## Computed ionisation energy, minimum direct gap and electron affinity of selected films with (11-20) faces that contain nitrogen

For 11 films with (11-20) faces that contain nitrogen, the ionisation energy, minimum direct gap and electron affinity were calculated with r2SCAN+rVV10 using VASP, and the results are given below. The crystal structures had been relaxed with r2SCAN before these calculations.

| crystal | crystal structure | film | ionisation energy (eV) | minimum direct gap (eV) | electron affinity (eV) |
|---|---|---|---|---|---|
| ScAl3N4(11-20) | P3m1 | 8.0 Å | 5.1 | 2.891 | 2.23 |
| MgSiN2(11-20) | R-3m | 8.5 Å | 4.9 | 2.875 | 1.98 |
| Ga2AsN(11-20) | R3m | 5.4 Å | 5.2 | 0.895 | 4.57 |
| GaBN2(11-20) | P3m1 | 4.3 Å | 5.4 | 1.863 | 3.55 |
| AlBSbN(11-20) | P3m1 | 5.1 Å | 4.6 | 0.689 | 4.36 |
| Ga2PN(11-20) | R3m | 7.0 Å | 5.5 | 1.326 | 4.25 |
| Al2GaN3(11-20) | P-3m1 | 8.7 Å | 4.9 | 0.860 | 4.02 |
| NaCNO(11-20) | R3m | 6.9 Å | 6.5 | 5.195 | 1.37 |
| AlBN2(11-20) | P3m1 | 8.6 Å | 5.4 | 3.156 | 2.21 |
| ZnSiN2(11-20) | P3m1 | 9.1 Å | 5.2 | 1.373 | 3.85 |
| GaInAsN(11-20) | P3m1 | 7.5 Å | 5.3 | 0.808 | 4.51 |

Crystals with a larger electron affinity mostly have a smaller minimum direct gap. The tendency does not hold for Ga2AsN(11-20) and AlBSbN(11-20). Although the electron affinity of Ga2AsN(11-20) is larger (4.57 eV against 4.36 eV), its minimum direct gap is larger (0.895 eV against 0.689 eV). On average, the minimum direct gap is 1.150 eV for the 5 crystals that contain gallium and 2.696 eV for the rest. The largest minimum direct gap belongs to NaCNO(11-20), at 5.195 eV, while AlBSbN(11-20) has the smallest, at 0.689 eV.